**Crystals of space group C2/m that contain copper: density of states near the Fermi level and volume per atom**

For 8 crystals of space group C2/m that contain copper I calculated the density of states near the Fermi level and volume per atom with PBEsol, using SIESTA, and collected the results below.

```
crystal   DOS within 0.2 eV of the Fermi level (states/eV per atom)  volume per atom (Å³)
Co2CuRu                                                       1.480                  11.5
CuRu                                                          0.801                  12.6
Cu2Pt                                                         0.456                  12.7
Cu3Pt                                                         0.353                  12.4
In3Cu2                                                        0.347                  18.9
Cu3AuSn4                                                      0.316                  19.6
Al6Cu2Rh                                                      0.295                  16.3
Al6CuRu2                                                      0.210                  13.8
```

Crystals with a higher density of states near the Fermi level mostly have a smaller volume per atom, though not in every case. This does not hold for In3Cu2 and Al6CuRu2, though: the density of states near the Fermi level of In3Cu2 is higher (0.347 states/eV per atom compared with 0.210 states/eV per atom), yet its volume per atom is larger than that of Al6CuRu2 (18.9 Å³ compared with 13.8 Å³).